**Computed values of band gaps for crystals of space group R3m that contain sulfur**

The band gaps of 10 crystals of space group R3m that contain sulfur were obtained from revPBE calculations run in FLEUR, and the results are tabulated here. Structural relaxation had been done beforehand with PBE. The mean atomic mass was obtained from the formula of each crystal, not from the calculations.

| crystal | band gap (eV) | mean atomic mass (u) |
|---|---|---|
| LaTlSeS | 2.0 | 114 |
| SnSeS | 0.7 | 77 |
| CdCuS2 | 0.0 | 60 |
| MnCdS2 | 0.6 | 58 |
| LuTlSeS | 1.2 | 123 |
| EuTlSeS | 0.0 | 117 |
| YTlSeS | 1.5 | 101 |
| HfSeS | 0.4 | 97 |
| YbTlSeS | 0.0 | 122 |
| Cu3TeS3Cl | 0.7 | 56 |

The mean atomic mass of LuTlSeS, 123 u, was close to that of YbTlSeS, 122 u. Their band gaps differed clearly, however: 1.2 eV against 0.0 eV. Sorting the crystals by mean atomic mass did not bring the band gaps into any clear order.